We calculated the mean nearest-neighbour distance, band gap and density of 10 crystals of space group Fm-3m that contain tin with WC, using SIESTA. The table collects the results.

| crystal | mean nearest-neighbour distance (Å) | band gap (eV) | density (g/cm³) |
|---|---|---|---|
| Fe3Sn | 2.585 | 0.00 | 8.93 |
| Ag3Sn | 2.892 | 0.00 | 9.86 |
| Sr2TiSnO6 | 2.128 | 3.09 | 5.71 |
| Ge3Sn | 3.006 | 0.00 | 6.68 |
| Sr2ZrSnO6 | 2.224 | 3.94 | 5.76 |
| Ba2ZrSnO6 | 2.256 | 3.70 | 6.65 |
| K2SnCl6 | 2.693 | 1.92 | 2.83 |
| Cu3Sn | 2.632 | 0.00 | 9.15 |
| Si3Sn | 2.859 | 0.00 | 4.68 |
| Rb2SnCl6 | 2.705 | 2.01 | 3.37 |

Averaged over the 3 crystals that contain oxygen, the band gap is 3.58 eV. Over the remaining ones it is 0.56 eV. Crystals with a larger band gap mostly have a smaller mean nearest-neighbour distance. Rb2SnCl6 and Fe3Sn go against this. Rb2SnCl6 has the larger band gap, 2.01 eV to 0.00 eV, while its mean nearest-neighbour distance of 2.705 Å is larger than the 2.585 Å of Fe3Sn.